**Table of band gaps for crystals that contain gallium**

For 19 crystals that contain gallium, we calculated the band gaps with PBE0, using VASP, and gathered the results in the table. The atomic positions and cell shapes come from an earlier relaxation with PBEsol. Unlike the other properties, the mean atomic mass needs no calculation beyond simple arithmetic, since it comes straight from the formula.

| crystal | mean atomic mass (u) | band gap (eV) |
|---|---|---|
| ScAl2GaO6 (R3) | 26.46 | 7.303 |
| Al2GaB5N8 (Pm) | 18.11 | 6.127 |
| Al10GaInN12 (C2/m) | 25.94 | 5.585 |
| ScAlGaN3 (Cm) | 30.61 | 4.872 |
| Sc2GaInO6 (P-3m1) | 37.04 | 4.526 |
| Li2AlGaTe2Se2 (P1) | 65.47 | 3.663 |
| ScGaInN3 (Cm) | 45.25 | 3.231 |
| GaCuO2 (P6_3/mmc) | 41.32 | 3.163 |
| GaIn3P4 (P-43m) | 67.26 | 2.447 |
| YSc2GaN4 (C2/m) | 38.07 | 2.303 |
| GaInN2 (P3m1) | 53.14 | 2.106 |
| AlGaIn2As4 (Pmm2) | 78.25 | 1.799 |
| Sc5GaN6 (P4/mmm) | 31.55 | 1.793 |
| Al3Ga2SbAs4 (R3m) | 64.18 | 1.757 |
| Al2GaIn2As5 (R3m) | 72.79 | 1.660 |
| AlGaIn2As4 (Cm) | 78.25 | 1.575 |
| GaIn2Cu3Se6 (P-4m2) | 80.32 | 1.451 |
| TaGaCd2P4 (Pmm2) | 74.92 | 1.405 |
| GaInSbAs (Pmm2) | 95.31 | 0.280 |

No crystal in the table exceeds the band gap of ScAl2GaO6, at 7.303 eV, and none falls below that of GaInSbAs, at 0.280 eV. Crystals with a higher mean atomic mass tend to have a smaller band gap, though not in every case.

The trend does not hold for Li2AlGaTe2Se2 and Sc5GaN6. With 65.47 u against 31.55 u, Li2AlGaTe2Se2 is the one whose mean atomic mass is higher, but its band gap is larger (3.663 eV against 1.793 eV). Split the table in two. The 3 crystals that contain oxygen average 4.997 eV in band gap, the others 2.628 eV.